For 15 crystals of space group Cm we tabulate the density and minimum optical phonon frequency. These are computed results, obtained with SevenNet-0 using SevenNet 0.13.0.

\begin{tabular}{lrr}
\hline
crystal & density (g/cm³) & min. optical phonon at Γ (cm⁻¹) \\
\hline
Al4B4P7N & 2.7 & -481 \\
Sc2Al3BN6 & 3.4 & -441 \\
YScAl2N4 & 4.5 & -128 \\
YScGa2N4 & 5.8 & -111 \\
ZrSnPb2O6 & 8.1 & -68 \\
Ge2Bi2Te5 & 6.6 & -63 \\
In5Ag4Au3 & 10.5 & 10 \\
NbW4Mo2 & 14.8 & 48 \\
Si3Sn2 & 4.1 & 52 \\
LaSc5Al2O12 & 4.2 & 52 \\
AlGa3S6 & 3.6 & 54 \\
AlGa2BiO6 & 6.3 & 58 \\
YScTa2O8 & 6.4 & 71 \\
YScB2N4 & 3.6 & 82 \\
YScIn2N4 & 6.6 & 108 \\
\hline
\end{tabular}

The highest minimum optical phonon frequency in the table belongs to YScIn2N4, at 108 cm⁻¹, and the lowest to Al4B4P7N, at -481 cm⁻¹. Sorting the crystals by minimum optical phonon frequency does not bring any clear order to the density. The 3 crystals that contain boron have a mean minimum optical phonon frequency of -280 cm⁻¹, the others a mean of 7 cm⁻¹.

Imaginary frequencies are written as negative numbers in this table. Such a frequency indicates that the structure, as set up here, is not stable.